Computed outward shift of the neighbours and defect formation energy of point defects in crystals that contain gallium

For each of 18 point defects in crystals that contain gallium, the table gives the outward shift of the neighbours and defect formation energy as calculated with PET-OMat-S+D3(BJ) in UPET 0.3.1.

```
crystal      crystal structure                                                     defect  mean outward shift of neighbours (Å)  defect formation energy (eV)
Ga2SeS                    P3m1          Ga-on-Se antisite (site 4 of 4), cell of 48 atoms                                  0.24                          3.03
AlGaO3                     R32                               Al vacancy, cell of 39 atoms                                  0.17                         12.05
GaInTe2                      –  In-on-Te antisite (next to 3 Ga), sheet, cell of 36 atoms                                  0.13                          1.89
Y6AlGaC2                 Fm-3m                                Y vacancy, cell of 29 atoms                                  0.13                          3.97
Al2GaInN4               P222_1          Ga-on-Al antisite (site 2 of 2), cell of 32 atoms                                  0.05                          1.86
Ga2TeSe                  P-6m2                        Ga-on-Se antisite, cell of 32 atoms                                  0.02                          2.46
GaAlP2                     R3m                               Ga vacancy, cell of 27 atoms                                  0.00                          3.10
Ga5InP6                   P3m1           P-on-Ga antisite (site 4 of 5), cell of 36 atoms                                 −0.03                          2.51
AlGa2P3                   P3m1           P-on-Ga antisite (site 1 of 2), cell of 24 atoms                                 −0.03                          2.40
Ga4SeS3                   P3m1                 Ga vacancy (site 3 of 4), cell of 31 atoms                                 −0.06                          3.15
Ga3InSe2S2                P3m1                        Ga-on-In antisite, cell of 32 atoms                                 −0.15                         −0.29
GaTlGe2Te2                 R3m                        Ge-on-Tl antisite, cell of 24 atoms                                 −0.16                         −0.13
AlGa3P4                  P-43m                                P vacancy, cell of 31 atoms                                 −0.18                          3.41
Al3Ga2InAs6                 Pm                 As vacancy (site 5 of 6), cell of 23 atoms                                 −0.20                          2.24
Al2GaSb2As                Imm2                               Sb vacancy, cell of 29 atoms                                 −0.32                          2.96
GaSb               zinc blende                               Ga vacancy, cell of 31 atoms                                 −0.39                          1.56
GaInP2                    P3m1                               In vacancy, cell of 35 atoms                                 −0.44                          3.60
GaInSe2                  P-6m2                               In vacancy, cell of 31 atoms                                 −0.81                          2.28
```

The highest defect formation energy in the table belongs to the Al vacancy in AlGaO3 (12.05 eV), the lowest to the Ga-on-In antisite in Ga3InSe2S2 (−0.29 eV). In this table, the defect formation energy and the outward shift of the neighbours show no clear relation. For the As vacancy in Al3Ga2InAs6 the outward shift of the neighbours is −0.20 Å and for the In vacancy in GaInSe2 it is −0.81 Å, a clear difference, even though their defect formation energy values, 2.24 eV and 2.28 eV, are nearly the same.